The mean nearest-neighbour distance and formation energy of 16 crystals of space group Pmn2_1 were calculated with PBEsol in VASP 6.6.1 and are listed below.

```json
[
  {"crystal": "NbWTe4", "mean nearest-neighbour distance (Å)": 2.75, "formation energy (eV/atom)": -0.287},
  {"crystal": "InCuAgSn", "mean nearest-neighbour distance (Å)": 2.69, "formation energy (eV/atom)": 0.077},
  {"crystal": "Mg2Cu2SnSb", "mean nearest-neighbour distance (Å)": 2.65, "formation energy (eV/atom)": -0.249},
  {"crystal": "ZrTiPt2Si2", "mean nearest-neighbour distance (Å)": 2.51, "formation energy (eV/atom)": -1.148},
  {"crystal": "FeBiCl", "mean nearest-neighbour distance (Å)": 2.46, "formation energy (eV/atom)": -0.091},
  {"crystal": "ZrNiSiGe", "mean nearest-neighbour distance (Å)": 2.45, "formation energy (eV/atom)": -0.598},
  {"crystal": "LiCuBr2", "mean nearest-neighbour distance (Å)": 2.44, "formation energy (eV/atom)": -0.994},
  {"crystal": "TaNiSiGe", "mean nearest-neighbour distance (Å)": 2.41, "formation energy (eV/atom)": -0.234},
  {"crystal": "HfMoS5", "mean nearest-neighbour distance (Å)": 2.31, "formation energy (eV/atom)": -0.604},
  {"crystal": "Mn2S3O", "mean nearest-neighbour distance (Å)": 2.08, "formation energy (eV/atom)": -0.753},
  {"crystal": "FeCoB2", "mean nearest-neighbour distance (Å)": 1.95, "formation energy (eV/atom)": -0.451},
  {"crystal": "Cs3KP2O6F2", "mean nearest-neighbour distance (Å)": 1.94, "formation energy (eV/atom)": -2.478},
  {"crystal": "Li3SbO4", "mean nearest-neighbour distance (Å)": 1.92, "formation energy (eV/atom)": -1.873},
  {"crystal": "ZrMoO5", "mean nearest-neighbour distance (Å)": 1.88, "formation energy (eV/atom)": -2.557},
  {"crystal": "CdSeO4", "mean nearest-neighbour distance (Å)": 1.76, "formation energy (eV/atom)": -0.904},
  {"crystal": "ZnBeO2", "mean nearest-neighbour distance (Å)": 1.72, "formation energy (eV/atom)": -2.077}
]
```

The formation energy tends to be higher where the mean nearest-neighbour distance is larger. An exception: the mean nearest-neighbour distance of ZrTiPt2Si2 is larger than that of FeCoB2 (2.51 Å against 1.95 Å), but its formation energy is lower (-1.148 eV/atom against -0.451 eV/atom).

Another exception follows from the values. Mean nearest-neighbour distance: NbWTe4 2.75 Å, FeBiCl 2.46 Å. Formation energy: NbWTe4 -0.287 eV/atom, FeBiCl -0.091 eV/atom. Thus NbWTe4 has the larger mean nearest-neighbour distance of the two, while its formation energy is lower. For the 6 crystals that contain oxygen, the formation energy averages -1.774 eV/atom. For the remaining crystals it averages -0.458 eV/atom.